### Calculated values of change in volume per atom and distance to the site's neighbours across point defects in crystals that contain aluminium

The table below lists the calculated change in volume per atom and distance to the site's neighbours of 8 point defects in crystals that contain aluminium. All values were obtained with SevenNet-l3i5 in SevenNet.

```
crystal    crystal structure                      defect  change in volume (%)  mean distance to neighbours (Å)
AlBN2                   P3m1  Si-doped, cell of 36 atoms                   2.7                            1.749
GaAlAs2                   Cm  In-doped, cell of 32 atoms                   1.4                            2.647
Sc2AlInN4               P2/m  Ti-doped, cell of 32 atoms                   0.2                            2.199
MgAlInO4                 R3m  Si-doped, cell of 28 atoms                   0.3                            1.785
AlF3                    R-3c  Cl-doped, cell of 32 atoms                   1.8                            2.164
Al5GaN6                 P3m1   O-doped, cell of 48 atoms                   0.3                            1.969
AlFe3                  Fm-3m  Mn-doped, cell of 32 atoms                  -0.7                            2.448
TaAlPb2O6             P4/mmm  Cl-doped, cell of 30 atoms                  11.7                            2.752
```

The largest distance to the site's neighbours in the table belongs to Cl-doped TaAlPb2O6 (2.752 Å), and the smallest belongs to Si-doped AlBN2 (1.749 Å). Within this table, the distance to the site's neighbours and the change in volume per atom show no clear relation to each other. Of the entries, 3 crystals contain nitrogen, and their mean distance to the site's neighbours is 1.972 Å, whereas the remaining crystals average 2.359 Å.